Volume per atom and density for crystals of space group P-3m1

For 15 crystals of space group P-3m1 we calculated the volume per atom and density with PBE in SIESTA 5.4.2. The values are set out in the following table. Mean atomic masses are taken from the formulae rather than from the calculations.

\begin{tabular}{lrrr}
\hline
crystal & volume per atom (Å³) & mean atomic mass (u) & density (g/cm³) \\
\hline
Nb4CN3 & 10.9 & 53 & 8.087 \\
SrSi2Sn2 & 27.7 & 76 & 4.578 \\
TaMo2C2N & 10.7 & 68 & 10.623 \\
CsInI2 & 51.3 & 125 & 4.056 \\
Al2CuPd & 16.4 & 56 & 5.674 \\
Ag3Bi2SbSe6 & 24.9 & 111 & 7.422 \\
Ta2Nb & 18.2 & 152 & 13.802 \\
TaWC2 & 11.2 & 97 & 14.437 \\
SrMg2As2 & 25.7 & 57 & 3.695 \\
Cs2BaZrS4 & 31.3 & 78 & 4.126 \\
Na3Ta2NbO9 & 12.6 & 45 & 5.872 \\
Bi2O3 & 16.2 & 93 & 9.576 \\
LaGa2N3 & 12.7 & 53 & 6.975 \\
TiTa2C3 & 10.9 & 74 & 11.291 \\
ZnGa2Pt & 18.2 & 100 & 9.145 \\
\hline
\end{tabular}

Broadly, volume per atom and density move in opposite directions: where the volume per atom is larger, the density is usually lower. Compare Ta2Nb with Nb4CN3: volume per atom 18.2 Å³ against 10.9 Å³, density 13.802 g/cm³ against 8.087 g/cm³. Here the larger volume per atom comes with a higher density, contrary to the tendency. Although Ta2Nb has more volume per atom than Nb4CN3, it is denser. The reason is its higher mean atomic mass, 152 u compared with 53 u. The largest volume per atom belongs to CsInI2 (51.3 Å³) and the smallest to TaMo2C2N (10.7 Å³). The 4 crystals that contain carbon have a mean volume per atom of 10.9 Å³, against 23.2 Å³ for the remainder.

With PBE, calculated volumes are generally somewhat too large and the densities correspondingly somewhat too low.